## Calculated densities of states near the Fermi level of crystals that contain carbon

Calculations with LDA in VASP gave the densities of states near the Fermi level of the 11 crystals that contain carbon shown below. Relaxation of the structures was done separately, with PBEsol, before the present calculations. The column of mean atomic mass derives from composition alone.

| crystal | mean atomic mass (u) | DOS within 0.2 eV of the Fermi level (states/eV per atom) |
|---|---|---|
| SiGeC (P3m1) | 37.58 | 0.18 |
| Ga3RuC4 (Immm) | 44.79 | 0.18 |
| Fe3Co3Pb2C2 (Pmmm) | 78.28 | 0.81 |
| Zr2CN (P4/nmm) | 52.12 | 0.22 |
| TiTaSiC3 (Imm2) | 48.82 | 0.27 |
| Cu6SeC (P-6m2) | 59.03 | 0.21 |
| HfC (rock salt) | 95.25 | 0.15 |
| TiMoC2 (P3m1) | 41.96 | 0.51 |
| Zr3CN2 (P-3m1) | 52.28 | 0.30 |
| Ti4CN3 (Pmmm) | 30.69 | 0.39 |
| Na6CS (Pmmm) | 22.75 | 0.31 |

No clear relation between mean atomic mass and density of states near the Fermi level is apparent in this table. The highest density of states near the Fermi level in the table belongs to Fe3Co3Pb2C2 (0.81 states/eV per atom), the lowest to HfC (0.15 states/eV per atom).